**Band gaps of crystals of space group Imm2**

GPAW was used to calculate the band gaps of 9 crystals of space group Imm2 with PBEsol, and the results were entered in the table. Structural relaxation had been carried out earlier with a different method, PBE. The mean atomic mass was not a calculated result. It followed directly from the chemical formula.

```
crystal,band gap (eV),mean atomic mass (u)
NaLiC2,3.4,13.5
YNbO4,3.8,41.0
Sc2GeTe2Se2,0.2,82.2
HfSi4C5,0.7,35.1
Nb2AsP,0.0,72.9
TiSi4C5,1.2,22.0
InSbTe2Se,0.0,114.2
Al2CuAg,0.0,56.3
AlWMo,0.0,102.3
```

- The crystals with the higher mean atomic mass generally had the smaller band gap.
- The tendency did not hold for YNbO4 and TiSi4C5. With a higher mean atomic mass (41.0 u against 22.0 u), YNbO4 nevertheless had the larger band gap of the two (3.8 eV against 1.2 eV).
- Another exception was found for Sc2GeTe2Se2 and Al2CuAg. Although Sc2GeTe2Se2 had the higher mean atomic mass, at 82.2 u compared with 56.3 u for Al2CuAg, its band gap (0.2 eV) was larger than that of Al2CuAg (0.0 eV).

The band gaps from PBEsol were likely to be smaller than measured ones, which is usual for this method.